# Density and volume per atom of crystals of the WC type

Below are the density and volume per atom of 12 crystals of the WC type. We calculated them with LDA, using the unnamed plane-wave code. Mean atomic mass comes from the chemical formula alone. No calculation was needed for it.

\begin{tabular}{lrrr}
\hline
crystal & density (g/cm³) & volume per atom (Å³) & mean atomic mass (u) \\
\hline
CuO & 7.45 & 8.86 & 39.77 \\
TaN & 15.52 & 10.43 & 97.48 \\
IrRu & 17.49 & 13.92 & 146.64 \\
OsMo & 16.57 & 14.34 & 143.09 \\
AgRh & 11.98 & 14.60 & 105.39 \\
GdN & 9.69 & 14.67 & 85.63 \\
TiAl & 3.94 & 15.77 & 37.42 \\
ScZr & 5.13 & 22.03 & 68.09 \\
PbS & 7.93 & 25.05 & 119.63 \\
YSc & 4.25 & 26.17 & 66.93 \\
YTe & 6.50 & 27.65 & 108.25 \\
SrCa & 2.45 & 43.27 & 63.85 \\
\hline
\end{tabular}

SrCa has the largest volume per atom in the table, at 43.27 Å³. CuO has the smallest volume per atom, at 8.86 Å³. Crystals with a larger volume per atom tend to have a lower density. The rule is not strict.

Compare OsMo and CuO. OsMo has the larger volume per atom, 14.34 Å³ against 8.86 Å³. But its density, 16.57 g/cm³, is higher than the 7.45 g/cm³ of CuO. The atoms of OsMo take up more room than those of CuO. Even so, OsMo is denser. Its atoms average 143.09 u, compared with 39.77 u. Since density is mean atomic mass over volume per atom, the heavier atoms explain it fully. Likewise, compare YTe with TiAl. With 27.65 Å³, YTe has the larger volume per atom, while TiAl has 15.77 Å³. Still, the density of YTe is higher: 6.50 g/cm³, whereas TiAl has 3.94 g/cm³. Why is YTe denser than TiAl, despite more room per atom? Its mean atomic mass is 108.25 u, against 37.42 u. The heavier atoms outweigh the extra volume. Density is simply mass per atom divided by volume per atom.